**The band gaps of crystals of space group Cmmm**

Calculations with HSE06@PBE in GPAW 26.7.0 have given us the band gaps of 7 crystals of space group Cmmm, which are set out in the table below. The geometries entering these calculations come from an earlier relaxation with PBE. The column for mean atomic mass is derived from the formulas alone and required no calculation.

```
crystal   band gap (eV)  mean atomic mass (u)
LiAlO2             5.74                  16.5
TaAl3O7            2.98                  34.0
KLiTa2O6           3.96                  50.4
Mg5ZnSe6           1.38                  55.1
ZrHf3O8            5.65                  62.9
Cs3RbCl4           6.21                  78.2
CsPbCl2F           3.28                  86.0
```

The band gap ranges from 1.38 eV for Mg5ZnSe6 up to 6.21 eV for Cs3RbCl4. The band gap and the mean atomic mass do not appear to be connected in any clear way for these crystals. The mean atomic mass of LiAlO2 and of ZrHf3O8 differs clearly (16.5 u and 62.9 u) even though their band gap is nearly identical (5.74 eV and 5.65 eV).